The following table summarises calculated maximum atomic spin moments for 11 crystals that contain tellurium, obtained with LDA in GPAW. The crystal structures used here had been relaxed beforehand with rev-vdW-DF2. The column for the mean atomic mass requires no calculation, as its values are determined by the chemical formula alone.

| crystal | mean atomic mass (u) | max. spin moment of an atom (μB) |
|---|---|---|
| Re4Te2Se3S3 (P3m1) | 111 | 0.0 |
| VW3Te4Se4 (P3m1) | 119 | 0.7 |
| VWMo2Te8 (P3m1) | 121 | 0.7 |
| VSnTe3Se (P3m1) | 105 | 0.8 |
| Mo2GePbTe6 (R3) | 124 | 1.6 |
| FeTe (Cmme) | 92 | 1.6 |
| MnFeTeSe (Pmm2) | 79 | 1.9 |
| HfCrTe2S2 (P2/m) | 92 | 2.4 |
| MnTeS (P2/m) | 72 | 2.6 |
| Mn4Te3Se (P4mm) | 85 | 3.4 |
| Sc2MnGeTe5 (P3m1) | 95 | 4.0 |

On the whole, the mean atomic mass runs against the maximum atomic spin moment, with crystals of larger maximum atomic spin moment mostly showing a lower mean atomic mass. Comparing Sc2MnGeTe5 with MnFeTeSe shows a departure from the tendency: Sc2MnGeTe5 has the larger maximum atomic spin moment (4.0 μB versus 1.9 μB) but the higher mean atomic mass (95 u versus 79 u). Likewise, Mo2GePbTe6 does not follow the tendency when set beside Re4Te2Se3S3. Its maximum atomic spin moment of 1.6 μB is larger than the 0.0 μB of Re4Te2Se3S3, while its mean atomic mass, at 124 u, is higher than the 111 u of Re4Te2Se3S3. At 4.0 μB, the maximum atomic spin moment of Sc2MnGeTe5 is largest among these crystals, and at 0.0 μB, that of Re4Te2Se3S3 is smallest. These calculations do not settle whether every crystal listed can be made, and some of them have so far existed only on paper.